# Results for crystals of space group I-42m: density, lattice parameter a and formation energy

For 13 crystals of space group I-42m, the density, lattice parameter a and formation energy were calculated with vdW-DF-C09, using SIESTA 5.4.2, and the results are collected in the table.

```
crystal     density (g/cm³)   a (Å)  formation energy (eV/atom)
Ag3AsSe4                5.6  6.0149                        0.06
Ag2HgSnSe4              6.4  6.0041                       -0.13
SrLi4Pb3N4              6.3  5.4974                       -0.21
Cu2HgSnSe4              6.4  5.8799                       -0.19
Sr3Li4PbN4              4.3  5.5124                       -0.65
Au3AsSe4                7.7  5.9733                        0.25
AgIO4                   5.4  5.1383                        0.03
KYNb2O6                 5.5  5.5516                       -2.96
KNb2BiO6                6.8  5.6622                       -2.42
ZnAg2SnS4               4.8  5.4902                       -0.46
Cu3AsSe4                5.5  5.6285                       -0.01
KLaNb2O6                5.9  5.6563                       -3.05
KScNb2O6                5.1  5.4860                       -2.86
```

- No crystal here exceeds Au3AsSe4 in density, which reaches 7.7 g/cm³, and none falls below Sr3Li4PbN4, which comes to 4.3 g/cm³.
- The lattice parameter a and the density move mostly in the same direction: a larger lattice parameter a usually goes with a higher density.
- The tendency does not hold for Ag3AsSe4 compared with KNb2BiO6. With 6.0149 Å its lattice parameter a is larger than the 5.6622 Å of KNb2BiO6, while its density of 5.6 g/cm³ is lower than 6.8 g/cm³.
- SrLi4Pb3N4 and ZnAg2SnS4 have nearly the same lattice parameter a, 5.4974 Å and 5.4902 Å, but clearly different density: 6.3 g/cm³ against 4.8 g/cm³.
- If only the 5 crystals that contain selenium are taken, the mean density is 6.3 g/cm³. For the crystals that remain it is 5.5 g/cm³.
- The density increases step by step in the series KScNb2O6 5.1 g/cm³, KYNb2O6 5.5 g/cm³, KLaNb2O6 5.9 g/cm³, in which one element descends through its group.